### Results for point defects in crystals that contain tellurium: substitution energy and maximum gap near the Fermi level

For 15 point defects in crystals that contain tellurium we compute the substitution energy and maximum gap near the Fermi level with PBE in VASP. The table gives the values.

```
crystal          crystal structure                             defect  substitution energy (eV)  max. gap near the Fermi level (eV)
HgTe                        P3_221         Zn-doped, cell of 24 atoms                      -0.4                                0.61
MgCdTe2                       P3m1         Cl-doped, cell of 36 atoms                       0.2                                1.12
GaTe                             –  Br-doped, sheet, cell of 36 atoms                       0.4                                1.25
Zn4TeS3                      P-43m         Br-doped, cell of 32 atoms                       0.4                                1.13
Cd2TeSe                        R3m          I-doped, cell of 28 atoms                       0.7                                0.23
GeBi2Te4                         –  As-doped, sheet, cell of 28 atoms                       0.7                                0.60
ZnCdTe2                       P3m1         Al-doped, cell of 36 atoms                       0.8                                0.55
Zn5Te3Se2                      R3m         Ga-doped, cell of 30 atoms                       1.0                                0.58
Al2CdTe4                       I-4         Pb-doped, cell of 35 atoms                       1.2                                1.00
Bi2Sb2As2Te7Se2                  –   P-doped, sheet, cell of 30 atoms                       1.4                                0.54
Pb5Te4Se                      Fmmm         Ag-doped, cell of 30 atoms                       1.5                                0.79
PtTe2                            –  Bi-doped, sheet, cell of 36 atoms                       1.6                                0.60
Pb4TeSeS2                      R3m         As-doped, cell of 32 atoms                       1.6                                0.30
BeCdTeSe                      P3m1         Sb-doped, cell of 36 atoms                       1.7                                0.97
Cs2Na2TeS                     P4mm         As-doped, cell of 24 atoms                       2.5                                1.20
```

Br-doped GaTe gives the largest maximum gap near the Fermi level, 1.25 eV. At the other end, I-doped Cd2TeSe gives 0.23 eV. The maximum gap near the Fermi level does not follow the substitution energy in any clear way across these crystals. Averaging over the 6 crystals that contain selenium, we obtain a maximum gap near the Fermi level of 0.57 eV. The remaining crystals average 0.90 eV. We treat all defects as neutral and compute their energies for atoms exchanged with the pure elements.